## Crystals that contain titanium: density of states near the Fermi level, mean nearest-neighbour distance and Poisson's ratio

Calculated values (LDA, GPAW 26.7.0) of the density of states near the Fermi level, mean nearest-neighbour distance and Poisson's ratio are listed for 9 crystals that contain titanium.

| crystal | DOS within 0.2 eV of the Fermi level (states/eV per atom) | mean nearest-neighbour distance (Å) | Poisson's ratio |
|---|---|---|---|
| TiInCu2 (Heusler) | 0.46 | 2.6365 | 0.336 |
| TiTaC2 (P4/mmm) | 0.29 | 2.1676 | 0.204 |
| HfTiN2 (P4/mmm) | 0.38 | 2.1722 | 0.244 |
| TiTaMo2 (Heusler) | 1.10 | 2.7156 | 0.394 |
| TiOs (CsCl type) | 0.21 | 2.6300 | 0.280 |
| TiTaNb2 (Heusler) | 1.75 | 2.7913 | 0.429 |
| TiNi2Sn (Heusler) | 0.63 | 2.5856 | 0.396 |
| TiAlCu2 (Heusler) | 0.41 | 2.5543 | 0.317 |
| TiGaCu2 (Heusler) | 0.40 | 2.5471 | 0.354 |

In most cases, the crystal with the higher Poisson's ratio also has the higher density of states near the Fermi level. TiOs and TiTaC2 go against this. TiOs has the higher Poisson's ratio (0.280 against 0.204), yet its density of states near the Fermi level is lower: 0.21 states/eV per atom against 0.29 states/eV per atom. In the series TiAlCu2 0.317, TiGaCu2 0.354, TiInCu2 0.336, one element moves down its group, but the Poisson's ratio neither rises nor falls throughout. Range of the Poisson's ratio: from 0.204 for TiTaC2 to 0.429 for TiTaNb2.